# Calculated outward shift of the neighbours and maximum shift of a host atom of germanium vacancies

The table lists the outward shift of the neighbours and maximum shift of a host atom of 12 germanium vacancies, calculated with PET-OMat-S in UPET.

```
crystal    crystal structure                                       defect  mean outward shift of neighbours (Å)  max. shift of a host atom (Å)
Si13Ge3                  R3m   Ge vacancy (site 3 of 3), cell of 31 atoms                                -0.167                          0.540
Si5Ge3                    Pm   Ge vacancy (site 1 of 3), cell of 31 atoms                                -0.320                          0.511
Si3Ge7Sn2               P3m1   Ge vacancy (site 3 of 7), cell of 35 atoms                                -0.184                          0.508
HfGe2SnO8               C222                 Ge vacancy, cell of 35 atoms                                 0.201                          0.505
MnGeO3                   R-3                 Ge vacancy, cell of 39 atoms                                 0.242                          0.454
Si3Ge7C4                 R3m   Ge vacancy (site 5 of 7), cell of 41 atoms                                -0.366                          0.420
Si4GeC3                P-4m2                 Ge vacancy, cell of 31 atoms                                -0.262                          0.336
SiGe9                    R3m   Ge vacancy (site 4 of 9), cell of 29 atoms                                -0.307                          0.334
SiGe7                  P-43m  Ge vacancy (next to 4 Ge), cell of 31 atoms                                -0.322                          0.333
GeBiSbTe4                  –          Ge vacancy, sheet, cell of 27 atoms                                -0.184                          0.248
Si7Ge                  I-42m                 Ge vacancy, cell of 31 atoms                                -0.144                          0.154
Si3Ge3N8                R-3m   Ge vacancy (6-fold site), cell of 27 atoms                                 0.076                          0.079
```

Across these crystals, the maximum shift of a host atom does not follow the outward shift of the neighbours in any clear way. The largest maximum shift of a host atom belongs to the Ge vacancy in Si13Ge3, at 0.540 Å. The smallest maximum shift of a host atom belongs to the Ge vacancy in Si3Ge3N8, at 0.079 Å.